FLEUR calculations at the PBE level gave the Fermi velocity and density of states near the Fermi level of the 12 crystals that contain gold listed here. Before these calculations, each structure was relaxed with PBEsol. Unlike the other columns, the mean atomic mass follows directly from the formula.

```
crystal	mean Fermi velocity (×10⁵ m/s)	DOS within 0.2 eV of the Fermi level (states/eV per atom)	mean atomic mass (u)
Li3Au (Fm-3m)	7.1	0.331	54.4
MgZn2Au (Heusler)	14.0	0.190	88.0
Zn2AgAu (Heusler)	14.3	0.235	108.9
TiAu (Pmma)	3.2	0.929	122.4
NiAu (R-3m)	3.0	1.219	127.8
ZnAu (CsCl type)	14.6	0.237	131.2
AgAuPdSn (P3m1)	7.8	0.426	132.5
AuPd (NiAs type)	3.3	1.062	151.7
MgAu3 (Cu3Au type)	10.4	0.317	153.8
InAuBi (half-Heusler)	8.1	0.598	173.6
Au3Pd (Cu3Au type)	9.2	0.346	174.3
AuBi3 (P4/mmm)	10.9	0.470	206.0
```

The Fermi velocity is highest for ZnAu (14.6 ×10⁵ m/s) and lowest for NiAu (3.0 ×10⁵ m/s). Crystals with a higher Fermi velocity mostly have a lower density of states near the Fermi level.

One exception: AuBi3 has a higher Fermi velocity than Li3Au (10.9 ×10⁵ m/s against 7.1 ×10⁵ m/s), while its density of states near the Fermi level is higher (0.470 states/eV per atom against 0.331 states/eV per atom). Mean Fermi velocity: 14.3 ×10⁵ m/s for the 3 crystals that contain zinc, 7.0 ×10⁵ m/s for the rest.